We look at 10 crystals that contain strontium in this table. The columns hold the volume per atom, elastic constant C13, Young's modulus and elastic constant C11. Every value was calculated with UPET 0.3.1 using PET-OMat-S.

\begin{tabular}{lrrrr}
\hline
crystal & volume per atom (Å³) & C13 (GPa) & Young's modulus (GPa) & C11 (GPa) \\
\hline
SrPH (R3m) & 21.0 & 21 & 52 & 64.45 \\
Ba3Sr3Zn2N6 (P-6) & 21.4 & 37 & 70 & 75.88 \\
SrGa2CdPd (P4/nmm) & 22.5 & 51 & 49 & 85.48 \\
Ba3SrSi8 (R32) & 25.3 & 31 & 66 & 87.27 \\
Sr3AlN3 (P6\_3/m) & 19.6 & 42 & 85 & 93.72 \\
SrCoAgAs2 (P4/nmm) & 19.4 & 57 & 97 & 126.49 \\
SrCaCo2O4 (P4/mmm) & 13.1 & 26 & 137 & 194.20 \\
SrFe2SnO6 (P4/mmm) & 11.8 & 104 & 178 & 206.92 \\
Sr2FeOsO6 (P4/mmm) & 12.6 & 104 & 188 & 246.19 \\
Sr2ZrNbO6 (P4/mmm) & 14.1 & 80 & 195 & 256.63 \\
\hline
\end{tabular}

There is a trend here. As the Young's modulus goes up, the elastic constant C11 tends to go up too. Expect some exceptions. Here is a case that breaks the rule. SrPH has a Young's modulus of 52 GPa, SrGa2CdPd one of 49 GPa. So the Young's modulus is higher for SrPH. Its elastic constant C11 is 64.45 GPa, though, and that is lower than 85.48 GPa for SrGa2CdPd. Start with the extremes. Sr2ZrNbO6 has the highest elastic constant C11 in the table, at 256.63 GPa. SrPH has the lowest, at 64.45 GPa.